# Calculated effective hole mass and band gap of crystals of four elements

The following entries cover 12 crystals of four elements. Their effective hole mass and band gap are calculated values, obtained with HSE06 in the unnamed code. The crystal structures had previously been relaxed with PBEsol. The mean atomic mass is not a calculated result but follows directly from the formula.

| crystal | structure | mean atomic mass (u) | hole mass (mₑ) | band gap (eV) |
|---|---|---|---|---|
| Tl2HgSiTe4 | I-42m | 143.48 | 0.37 | 0.67 |
| Cd2Sn2Sb3P | C2 | 107.31 | 0.06 | 0.34 |
| Cd2Si2Sb3P | C2 | 84.66 | 0.15 | 1.12 |
| TiMnRhGe | F-43m | 69.59 | 0.36 | 1.05 |
| Sr2ZnAsP | Cmc2_1 | 69.30 | 0.35 | 1.32 |
| Mg2ZnHg3O6 | C2/m | 67.65 | 1.62 | 2.89 |
| GdLu4Y3O12 | Pm | 65.79 | 0.88 | 6.15 |
| CaMg2Hg3O6 | C2/m | 65.54 | 1.24 | 3.41 |
| La2MgHfO6 | R3 | 57.66 | 1.08 | 6.33 |
| GdY3Ga4O12 | Pm | 44.74 | 1.15 | 5.77 |
| GdY3Sc4O12 | Pm | 39.79 | 0.96 | 6.32 |
| GdY3Al4O12 | Pm | 36.19 | 0.99 | 7.32 |

A larger effective hole mass generally goes with a lower mean atomic mass in this table, with some exceptions. Compared with GdY3Sc4O12, Mg2ZnHg3O6 has the larger effective hole mass (1.62 mₑ against 0.96 mₑ) and yet the higher mean atomic mass (67.65 u against 39.79 u). Another exception concerns CaMg2Hg3O6 and GdY3Al4O12. Of the two, CaMg2Hg3O6 has the larger effective hole mass, 1.24 mₑ as opposed to 0.99 mₑ, whereas its mean atomic mass is higher: 65.54 u for CaMg2Hg3O6 and 36.19 u for GdY3Al4O12.